Here we give calculated elastic constant C12 and mean nearest-neighbour distance for 6 crystals of space group P6_3/mmc. All values come from rVV10 runs in VASP 6.6.1.

```
crystal  C12 (GPa)  mean nearest-neighbour distance (Å)
BP           105.6                                 1.86
WSe2          37.6                                 2.58
MoS2          55.0                                 2.44
MoSe2         41.4                                 2.57
WTe2          26.3                                 2.77
WS2           53.1                                 2.44
```

In this set, the elastic constant C12 is highest for BP (105.6 GPa) and lowest for WTe2 (26.3 GPa). Across the table, mean nearest-neighbour distance and elastic constant C12 mostly move in opposite directions, a larger mean nearest-neighbour distance usually meaning a lower elastic constant C12. Down the group, the elastic constant C12 falls at every step: WS2 53.1 GPa, WSe2 37.6 GPa, WTe2 26.3 GPa.